### Lattice parameter a and lattice parameter b for a set of crystals of space group Pm that contain tellurium

Each row of the table below is one of 11 crystals of space group Pm that contain tellurium. The columns give the lattice parameter a and lattice parameter b, which we calculated with PBE+D3(BJ) in GPAW.

| crystal | a (Å) | b (Å) |
|---|---|---|
| Nb2W2TeSeS6 | 5.6885 | 3.29 |
| ZrPtTe2Se2 | 5.8567 | 3.84 |
| Nb4Te3Se2S3 | 5.9840 | 3.40 |
| W3MoTe8 | 6.2754 | 3.48 |
| TaRe2WTe8 | 6.2839 | 3.47 |
| VWMo2Te8 | 6.3133 | 3.46 |
| TaWMo2Te8 | 6.3814 | 3.49 |
| NbWMo2Te8 | 6.3912 | 3.48 |
| Al4Ga2In2Te3Se5 | 6.8057 | 3.93 |
| BiSbTe2Se | 7.3380 | 4.24 |
| GaIn3Te4 | 7.3619 | 4.25 |

Looking down the lattice parameter a column, we found the largest value for GaIn3Te4 (7.3619 Å) and the smallest for Nb2W2TeSeS6 (5.6885 Å). As a rule, a larger lattice parameter a went along with a larger lattice parameter b in this table. The rule was a tendency, and it had exceptions.

The trend breaks for VWMo2Te8 and ZrPtTe2Se2. Although the lattice parameter a of VWMo2Te8 is larger (6.3133 Å, compared with 5.8567 Å for ZrPtTe2Se2), the lattice parameter b of VWMo2Te8 is smaller (3.46 Å, compared with 3.84 Å). For the series VWMo2Te8 6.3133 Å, NbWMo2Te8 6.3912 Å, TaWMo2Te8 6.3814 Å, we replaced one element by the next one down its group. The lattice parameter a changed direction along the way. It was also useful to average by group. For the 3 crystals that contain niobium, the mean lattice parameter a came to 6.0212 Å, compared with 6.5770 Å for the remaining crystals.